Calculations with PBE+D4 in VASP provided the minimum optical phonon frequency and density of the 6 crystals that contain silver listed here.

```
crystal   structure  min. optical phonon at Γ (cm⁻¹)  density (g/cm³)
BaAg2Se2     I4/mmm                               52             6.99
Ag3Br2Cl      P-3m1                               37             6.33
Li2AgSb     Heusler                               71             5.96
KAgI2         P-3m1                               51             4.84
AgHF2          R-3m                              108             4.23
LiAgBrCl       P3m1                             −152             3.64
```

In this table, the minimum optical phonon frequency and the density show no clear relation. For BaAg2Se2 and KAgI2, the minimum optical phonon frequency is 52 cm⁻¹ and 51 cm⁻¹, nearly the same, whereas the density is 6.99 g/cm³ and 4.84 g/cm³. The minimum optical phonon frequency ranges from −152 cm⁻¹ for LiAgBrCl to 108 cm⁻¹ for AgHF2. Where the table lists a negative phonon frequency, the mode is imaginary. The corresponding structure is therefore not stable in this form.